Results for crystals of four elements: Debye temperature and elastic constant C12

Calculations with MACE-MPA-0, carried out in MACE, provide the Debye temperature and elastic constant C12 of the 16 crystals of four elements listed below.

| crystal | structure | elastic Debye temperature (K) | C12 (GPa) |
|---|---|---|---|
| Li4CdRh2Pb | R3m | 219.01 | 45.4 |
| KLaZrO4 | P4/nmm | 386.19 | 33.4 |
| CaRhSO2 | P4/mmm | 374.99 | 123.2 |
| Sr2LaIrO6 | R-3 | 300.77 | 98.6 |
| Zn4SiSnO8 | I-4 | 373.32 | 98.8 |
| InB4Sb4P | I-4 | 294.09 | 76.6 |
| CrFe2Co2Ni7 | P-4m2 | 526.06 | 152.1 |
| Zr2SiSnO8 | I-4m2 | 509.11 | 89.5 |
| Ta3Nb2VN6 | P3 | 414.06 | 232.3 |
| InNiCuAg | P4/mmm | 236.46 | 56.4 |
| YCuSeO | R3m | 243.20 | 108.4 |
| Ga2InSbAs2 | I-4m2 | 238.96 | 20.4 |
| Mg3ZnGe2O8 | R-3m | 647.12 | 103.6 |
| SrZrCO | P3m1 | 286.79 | 72.2 |
| HfTaVC2 | R3m | 413.00 | 119.0 |
| CdHgTeSe | I-4m2 | 148.57 | 19.1 |

The highest elastic constant C12 in the table belongs to Ta3Nb2VN6 (232.3 GPa). The lowest belongs to CdHgTeSe (19.1 GPa). A tendency is apparent: where the Debye temperature is higher, the elastic constant C12 is usually higher as well. One exception is KLaZrO4, compared with YCuSeO. Although the Debye temperature of KLaZrO4 is higher (386.19 K against 243.20 K), its elastic constant C12 (33.4 GPa) is lower than that of YCuSeO (108.4 GPa). A close match in Debye temperature does not imply a close match in elastic constant C12. The Debye temperature of Ta3Nb2VN6 is 414.06 K and that of HfTaVC2 is 413.00 K, while the corresponding elastic constants C12 are 232.3 GPa and 119.0 GPa. Separating the 3 crystals that contain indium from the rest gives mean elastic constants C12 of 51.1 GPa and 99.7 GPa, respectively.